### Computed formation energy, density and volume per atom: crystals of space group Fmm2

The table lists formation energy, density and volume per atom for 8 crystals of space group Fmm2, calculated with PBEsol in SIESTA. The atomic mass column is taken from the chemical formula alone.

```
crystal,mean atomic mass (u),formation energy (eV/atom),density (g/cm³),volume per atom (Å³)
Na3SbAs2Br2,63,-0.6761,3.991,26.02
TaWMo,154,-0.0833,15.748,16.19
HfTiTaAl9,54,-0.3834,5.607,16.04
Mg6BiSbAs2,63,-0.3770,3.836,27.12
Li2Ga2TeSe3,65,-0.7967,4.377,24.56
Na3SbAs2Cl2,51,-0.7557,3.567,23.95
TiTaAl9Ni,44,-0.2531,4.836,15.18
Al2NiCu2Rh3,69,-0.2921,8.931,12.75
```

The volume per atom and the density tend to move in opposite directions: a larger volume per atom mostly comes with a lower density. Compare Na3SbAs2Br2 and Na3SbAs2Cl2: the volume per atom is larger for Na3SbAs2Br2 (26.02 Å³, against 23.95 Å³), but the density is higher (3.991 g/cm³, against 3.567 g/cm³). Although the atoms of Na3SbAs2Br2 take up more room than those of Na3SbAs2Cl2, Na3SbAs2Br2 is denser. The reason is mean atomic mass: 63 u for Na3SbAs2Br2, 51 u for Na3SbAs2Cl2. The volume per atom barely separates TaWMo from HfTiTaAl9 (16.19 Å³, 16.04 Å³). The density does: 15.748 g/cm³ for TaWMo, 5.607 g/cm³ for HfTiTaAl9.